Crystals of space group I-42m, longitudinal speed of sound, density and basal-plane lattice thermal conductivity at 300 K

Below are longitudinal speed of sound, density and basal-plane lattice thermal conductivity at 300 K for 11 crystals of space group I-42m. The values were computed with PBEsol, using the unnamed code.

| crystal | longitudinal speed of sound (km/s) | density (g/cm³) | basal-plane lattice thermal conductivity at 300 K (W/(m K)) |
|---|---|---|---|
| TlAgHg2Te4 | 2.83 | 7.41 | 1.6 |
| InAgHg2Te4 | 2.99 | 6.98 | 1.6 |
| AlAgHg2Te4 | 3.13 | 6.77 | 1.4 |
| CdAg2GeTe4 | 3.29 | 6.06 | 1.4 |
| TlCd2AgSe4 | 3.32 | 6.26 | 2.8 |
| Cu3SbTe4 | 3.62 | 6.29 | 5.2 |
| MgCu2GeTe4 | 3.77 | 5.47 | 5.8 |
| Cu2AgSbSe4 | 3.86 | 5.94 | 1.8 |
| Cu2AgAsSe4 | 4.01 | 5.85 | 1.6 |
| Cu2AgPSe4 | 4.15 | 5.70 | 0.9 |
| In4SbAsP2 | 4.17 | 5.28 | 14.7 |

Crystals with a higher longitudinal speed of sound mostly have a lower density. The tendency does not hold for Cu3SbTe4 and CdAg2GeTe4. Although the longitudinal speed of sound of Cu3SbTe4 (3.62 km/s) is higher than that of CdAg2GeTe4 (3.29 km/s), its density (6.29 g/cm³) is higher than that of CdAg2GeTe4 (6.06 g/cm³).